## Lattice parameter a, Debye temperature and formation energy calculated for crystals with the zinc-blende structure that contain nitrogen

Calculations with PET-OMAD-S, run in UPET, gave the lattice parameter a, Debye temperature and formation energy of 6 crystals with the zinc-blende structure that contain nitrogen, which are listed in the table. No calculation was needed for the mean atomic mass, which followed from the formula.

| crystal | a (Å) | elastic Debye temperature (K) | mean atomic mass (u) | formation energy (eV/atom) |
|---|---|---|---|---|
| BN | 3.6046 | 1775 | 12.41 | -1.3894 |
| InN | 4.9907 | 366 | 64.41 | -0.0071 |
| AlN | 4.3788 | 898 | 20.49 | -1.4721 |
| HfN | 4.8627 | 355 | 96.25 | -1.6020 |
| GaN | 4.4991 | 596 | 41.87 | -0.6063 |
| TiN | 4.5489 | 595 | 30.94 | -1.5834 |

Of the crystals in the table, BN had the highest Debye temperature, at 1775 K, and HfN the lowest Debye temperature, at 355 K. A higher Debye temperature tended to go with a lower mean atomic mass in this set. The tendency did not hold for GaN and TiN. Although the Debye temperature of GaN was higher (596 K, compared with 595 K), its mean atomic mass came out higher (41.87 u, compared with 30.94 u). For BN 1775 K, AlN 898 K, GaN 596 K, InN 366 K, which differed only in one element taken from further down the same group, the Debye temperature fell at each step.